For 10 films that contain nickel, the mean nearest-neighbour distance and surface energy have been calculated with r2SCAN+rVV10, using the unnamed code. The results are collected in the table below.

```
crystal,crystal structure,film,mean nearest-neighbour distance (Å),surface energy (J/m²)
Ni2SiGe(010),Pmc2_1,11.2 Å,2.2745,2.45
Ni2Cu7(10-10),P-31m,11.2 Å,2.4393,2.44
Ti2CoNi2Si4(11-20),P3m1,3.8 Å,2.2613,2.29
Al6CoNi3Ru2(010),Cmmm,12.5 Å,2.4480,2.27
Co2NiSi6(11-20),P-3m1,3.8 Å,2.2671,1.93
MgGa3Ni4(10-10),R-3m,3.6 Å,2.3620,1.85
CoNi2Si6(100),Immm,3.8 Å,2.2794,1.80
MgNiO3(0001),R-3,13.5 Å,1.8753,1.20
LaNiBi(110),half-Heusler,11.7 Å,2.6961,1.14
SrNiO3(10-10),P6_3mc,9.3 Å,1.9983,0.89
```

For these crystals, surface energy and mean nearest-neighbour distance appear to vary independently of each other.